Calculated distance to the site's neighbours, maximum gap near the Fermi level and maximum atomic spin moment of point defects in crystals that contain indium

I calculated distance to the site's neighbours, maximum gap near the Fermi level and maximum atomic spin moment for 7 point defects in crystals that contain indium with PBE, using the unnamed code. The results are collected in the table below.

| crystal | crystal structure | defect | mean distance to neighbours (Å) | max. gap near the Fermi level (eV) | max. spin moment of an atom (μB) |
|---|---|---|---|---|---|
| ScAlIn2N4 | P-42m | 6.25% Cd | 2.2466 | 1.09 | 0.11 |
| Sc2GaInO6 | Cm | F-doped, cell of 30 atoms | 2.1349 | 2.33 | 0.15 |
| Sc4AlInN6 | C2 | Si-doped, cell of 48 atoms | 2.5102 | 0.26 | 0.17 |
| AlGaIn2N4 | Pm | C-doped, cell of 32 atoms | 2.1011 | 0.73 | 0.21 |
| InTlP2S7 | C2 | 25% Ge | 2.2485 | 1.04 | 0.27 |
| Ga4In2SeS5 | – | Zn-doped, sheet, cell of 36 atoms | 2.4663 | 1.13 | 0.09 |
| CuInS2 | P6_3/mmc | Ni-doped, cell of 32 atoms | 2.1050 | 0.23 | 0.74 |

Of all the crystals, F-doped Sc2GaInO6 has the largest maximum gap near the Fermi level, at 2.33 eV, and Ni-doped CuInS2 has the smallest, at 0.23 eV. The maximum gap near the Fermi level and the maximum atomic spin moment tend to move in opposite directions: a larger maximum gap near the Fermi level usually comes with a smaller maximum atomic spin moment.

This does not hold for InTlP2S7 with 25% Ge and Si-doped Sc4AlInN6. Although InTlP2S7 with 25% Ge has the larger maximum gap near the Fermi level (1.04 eV against 0.26 eV), its maximum atomic spin moment of 0.27 μB is larger than that of Si-doped Sc4AlInN6, 0.17 μB. For the 3 crystals that contain gallium, the maximum gap near the Fermi level averages 1.40 eV. For all other crystals in the table it averages 0.66 eV.